## Band gap and transverse speed of sound across a set of crystals that contain oxygen

Below, band gap and transverse speed of sound for 6 crystals that contain oxygen. All of it was calculated in SIESTA 5.4.2 at the PBEsol+D3 level.

| crystal | structure | band gap (eV) | transverse speed of sound (km/s) |
|---|---|---|---|
| MgGaInO4 | R3m | 1.99 | 3.23 |
| Mg4SeO3 | Pm-3m | 3.11 | 4.73 |
| AlGaIn2O6 | P-6m2 | 1.70 | 3.58 |
| Ca6Si2SO | C2/m | 0.55 | 3.13 |
| K2BiSbO6 | R3 | 1.45 | 2.32 |
| ZnGa2O4 | spinel | 2.58 | 3.63 |

As the transverse speed of sound goes up, the band gap mostly goes up with it. Compare AlGaIn2O6 and MgGaInO4. The transverse speed of sound of AlGaIn2O6 is higher (3.58 km/s against 3.23 km/s), but its band gap is smaller (1.70 eV against 1.99 eV). Keep in mind that PBEsol+D3 usually gives band gaps below the measured ones. Calculations of this kind cannot show whether each of these crystals can be made, and some of them exist only on paper.